# Results for films with (0001) faces: surface energy and mean nearest-neighbour distance

The following table contains calculated surface energy and mean nearest-neighbour distance for 9 films with (0001) faces. The calculations were done with PET-OMat-S in UPET 0.3.1.

| crystal | crystal structure | film | surface energy (J/m²) | mean nearest-neighbour distance (Å) |
|---|---|---|---|---|
| Sc(0001) | hcp | 5.1 Å | 1.0 | 3.03 |
| Ti(0001) | hcp | 9.2 Å | 1.7 | 2.78 |
| Pd(0001) | hcp | 9.1 Å | 1.2 | 2.77 |
| TaGe2(0001) | P6_222 | 11.2 Å | 1.5 | 2.66 |
| NiIr2(0001) | CdI2 type | 19.2 Å | 2.0 | 2.57 |
| Cu(0001) | hcp | 10.3 Å | 1.4 | 2.55 |
| FeCo2(0001) | P-3m1 | 6.2 Å | 2.1 | 2.50 |
| Sr3GaN3(0001) | P6_3/m | 5.4 Å | 0.5 | 2.21 |
| AlN(0001) | P6_3/mmc | 14.6 Å | 0.7 | 1.91 |

I obtain the highest surface energy for FeCo2(0001), with 2.1 J/m², and the lowest for Sr3GaN3(0001), with 0.5 J/m². For these crystals, knowing the mean nearest-neighbour distance says little about the surface energy.